### Crystals that contain platinum: density of states near the Fermi level, net spin moment per atom and degree of spin polarisation near the Fermi level

Here are density of states near the Fermi level, net spin moment per atom and degree of spin polarisation near the Fermi level for 18 crystals that contain platinum. The calculations used LDA (VWN) and were carried out in FLEUR. The structures used here come from an earlier relaxation with PBE. Mean atomic masses were not calculated by the method. They are taken from the formula.

```json
[
  {"crystal": "Sr2MnPtO6", "structure": "P4/mmm", "DOS within 0.2 eV of the Fermi level (states/eV per atom)": 0.60, "net moment per atom (μB)": 0.30, "degree of spin polarisation (%)": 29, "mean atomic mass (u)": 52.1},
  {"crystal": "Sr2FePtO6", "structure": "P4/mmm", "DOS within 0.2 eV of the Fermi level (states/eV per atom)": 0.52, "net moment per atom (μB)": 0.43, "degree of spin polarisation (%)": 21, "mean atomic mass (u)": 52.2},
  {"crystal": "Fe3Ni2Pt", "structure": "P4/mmm", "DOS within 0.2 eV of the Fermi level (states/eV per atom)": 0.74, "net moment per atom (μB)": 1.61, "degree of spin polarisation (%)": 51, "mean atomic mass (u)": 80.0},
  {"crystal": "Fe3Co2Pt", "structure": "P4/mmm", "DOS within 0.2 eV of the Fermi level (states/eV per atom)": 0.79, "net moment per atom (μB)": 1.99, "degree of spin polarisation (%)": 56, "mean atomic mass (u)": 80.1},
  {"crystal": "Co2Cu4PdPt", "structure": "P4mm", "DOS within 0.2 eV of the Fermi level (states/eV per atom)": 0.78, "net moment per atom (μB)": 0.48, "degree of spin polarisation (%)": 52, "mean atomic mass (u)": 84.2},
  {"crystal": "Fe3Pt", "structure": "Cu3Au type", "DOS within 0.2 eV of the Fermi level (states/eV per atom)": 1.21, "net moment per atom (μB)": 2.06, "degree of spin polarisation (%)": 45, "mean atomic mass (u)": 90.7},
  {"crystal": "MnFeNiPt", "structure": "Pmmm", "DOS within 0.2 eV of the Fermi level (states/eV per atom)": 1.25, "net moment per atom (μB)": 1.72, "degree of spin polarisation (%)": 22, "mean atomic mass (u)": 91.1},
  {"crystal": "Fe2CoPt", "structure": "R3m", "DOS within 0.2 eV of the Fermi level (states/eV per atom)": 1.04, "net moment per atom (μB)": 1.83, "degree of spin polarisation (%)": 60, "mean atomic mass (u)": 91.4},
  {"crystal": "MnNi2Pt", "structure": "P2/m", "DOS within 0.2 eV of the Fermi level (states/eV per atom)": 0.98, "net moment per atom (μB)": 1.25, "degree of spin polarisation (%)": 29, "mean atomic mass (u)": 91.9},
  {"crystal": "FeNi2Pt", "structure": "P2/m", "DOS within 0.2 eV of the Fermi level (states/eV per atom)": 1.15, "net moment per atom (μB)": 1.11, "degree of spin polarisation (%)": 65, "mean atomic mass (u)": 92.1},
  {"crystal": "FeCoNiPt", "structure": "Pmmm", "DOS within 0.2 eV of the Fermi level (states/eV per atom)": 0.78, "net moment per atom (μB)": 1.37, "degree of spin polarisation (%)": 50, "mean atomic mass (u)": 92.1},
  {"crystal": "CoNi2Pt", "structure": "P2/m", "DOS within 0.2 eV of the Fermi level (states/eV per atom)": 1.44, "net moment per atom (μB)": 0.84, "degree of spin polarisation (%)": 71, "mean atomic mass (u)": 92.8},
  {"crystal": "Ni2Pt", "structure": "I4/mmm", "DOS within 0.2 eV of the Fermi level (states/eV per atom)": 1.74, "net moment per atom (μB)": 0.53, "degree of spin polarisation (%)": 66, "mean atomic mass (u)": 104.2},
  {"crystal": "Ni2PdPt", "structure": "P2/m", "DOS within 0.2 eV of the Fermi level (states/eV per atom)": 1.70, "net moment per atom (μB)": 0.50, "degree of spin polarisation (%)": 68, "mean atomic mass (u)": 104.7},
  {"crystal": "CoNiPdPt", "structure": "Pmmm", "DOS within 0.2 eV of the Fermi level (states/eV per atom)": 1.52, "net moment per atom (μB)": 0.86, "degree of spin polarisation (%)": 69, "mean atomic mass (u)": 104.8},
  {"crystal": "CoAgPdPt", "structure": "Pmmm", "DOS within 0.2 eV of the Fermi level (states/eV per atom)": 1.55, "net moment per atom (μB)": 0.65, "degree of spin polarisation (%)": 74, "mean atomic mass (u)": 117.1},
  {"crystal": "NiPt", "structure": "P2", "DOS within 0.2 eV of the Fermi level (states/eV per atom)": 1.69, "net moment per atom (μB)": 0.47, "degree of spin polarisation (%)": 54, "mean atomic mass (u)": 126.9},
  {"crystal": "Co2NiPt3", "structure": "P-3m1", "DOS within 0.2 eV of the Fermi level (states/eV per atom)": 1.68, "net moment per atom (μB)": 0.89, "degree of spin polarisation (%)": 63, "mean atomic mass (u)": 127.0}
]
```

The mean atomic masses mostly follow the degrees of spin polarisation near the Fermi level. A crystal with a higher degree of spin polarisation near the Fermi level usually has a higher mean atomic mass. Fe3Co2Pt and MnNi2Pt run against this tendency. The degree of spin polarisation near the Fermi level of Fe3Co2Pt is higher, at 56 % against 29 %. Yet its mean atomic mass is lower, at 80.1 u against 91.9 u. The degree of spin polarisation near the Fermi level ranges from 21 % for Sr2FePtO6 to 74 % for CoAgPdPt. For the 3 crystals that contain manganese, the degree of spin polarisation near the Fermi level averages 27 %. For all others it averages 58 %.